**Computed densities of states near the Fermi level of crystals that contain silver**

Calculations with PBEsol+D3(BJ), performed in GPAW 26.7.0, yield the densities of states near the Fermi level of the 14 crystals that contain silver listed below. Before these calculations, the structures were relaxed with r2SCAN. Unlike the other columns, the mean atomic mass is obtained from the formula and not from calculation.

| crystal | DOS within 0.2 eV of the Fermi level (states/eV per atom) | mean atomic mass (u) |
|---|---|---|
| Ag2AuGe (F-43m) | 0.190 | 121.3 |
| Cu2AgSn (R3m) | 0.226 | 88.4 |
| AgSbTe2 (R-3m) | 0.245 | 121.2 |
| ZnAg3 (P6_3/mmc) | 0.264 | 97.2 |
| Cu2Ag (P-3m1) | 0.296 | 78.3 |
| AgPbBO4 (I-4) | 0.299 | 55.7 |
| SrAg2Ge2 (I4/mmm) | 0.305 | 89.7 |
| CuAgSn (R-3m) | 0.314 | 96.7 |
| AgSn (R-3m) | 0.337 | 113.3 |
| Cu7Ag (P-6m2) | 0.348 | 69.1 |
| AgSn (CsCl type) | 0.366 | 113.3 |
| InAg (CsCl type) | 0.402 | 111.3 |
| AgSn2Pb2 (Ccc2) | 0.534 | 151.9 |
| GaCu2AgSe4 (I-42m) | 0.656 | 77.6 |

The density of states near the Fermi level ranges from 0.190 states/eV per atom for Ag2AuGe to 0.656 states/eV per atom for GaCu2AgSe4. A relation between the mean atomic mass and the density of states near the Fermi level is not apparent from these data. The mean atomic mass hardly distinguishes Cu2Ag from GaCu2AgSe4 (78.3 u against 77.6 u). The density of states near the Fermi level, however, is 0.296 states/eV per atom for Cu2Ag and 0.656 states/eV per atom for GaCu2AgSe4.